### Density of states near the Fermi level and work function of films with (0001) faces from calculation

The table below lists the density of states near the Fermi level and work function of 20 films with (0001) faces, all of which were calculated with r2SCAN in GPAW. The structures used here were not relaxed in the present calculations but had previously been relaxed with PBEsol.

\begin{tabular}{lrrrr}
\hline
crystal & crystal structure & film & DOS within 0.2 eV of the Fermi level (states/eV per atom) & work function (eV) \\
\hline
Ta2Co9Mo(0001) & R-3m & 18.4 Å & 0.95 & 5.033 \\
CuPd(0001) & – & 8 Å, Pd at the surface & 0.39 & 5.162 \\
LaAu3(0001) & – & 7 Å, La at the surface & 0.28 & 3.626 \\
Ag(0001) & hcp & 11.8 Å & 0.27 & 4.450 \\
Ga2InPt2(0001) & – & 10 Å, In at the surface & 0.32 & 3.750 \\
GaInAu2Sn(0001) & – & 13 Å, Sn at the surface & 0.53 & 4.245 \\
Ga2Pt2Ge(0001) & – & 10 Å, Ge at the surface & 0.47 & 4.642 \\
TaGe2(0001) & P6\_222 & 6.7 Å & 0.60 & 4.345 \\
Ru(0001) & hcp & 4.3 Å & 1.26 & 5.030 \\
Ge2Pb3(0001) & – & 15 Å, Ge at the surface & 0.53 & 4.476 \\
Pb3Sb2(0001) & – & 15 Å, Sb at the surface & 0.60 & 4.612 \\
NbSi2(0001) & – & 9 Å, Nb at the surface & 0.71 & 3.976 \\
TaVSi4(0001) & – & 8 Å, Ta at the surface & 0.68 & 3.812 \\
Li3Ga2(0001) & R-3m & 13.8 Å & 0.39 & 4.409 \\
VSi2(0001) & P6\_222 & 10.5 Å & 0.85 & 4.143 \\
Sn2Pb3(0001) & – & 15 Å, Sn at the surface & 0.60 & 4.034 \\
TaSiGe(0001) & P3\_212 & 11.1 Å & 0.64 & 4.273 \\
Cu(0001) & – & 8 Å, Cu at the surface & 0.34 & 4.838 \\
Cu3Sn(0001) & – & 8 Å, Sn at the surface & 0.27 & 4.528 \\
CoCu(0001) & – & 8 Å, Cu at the surface & 0.48 & 4.983 \\
\hline
\end{tabular}

The mean density of states near the Fermi level amounts to 0.37 states/eV per atom among the 4 crystals that contain copper and to 0.60 states/eV per atom among the remaining ones. No evident connection between the density of states near the Fermi level and the work function can be read from the table.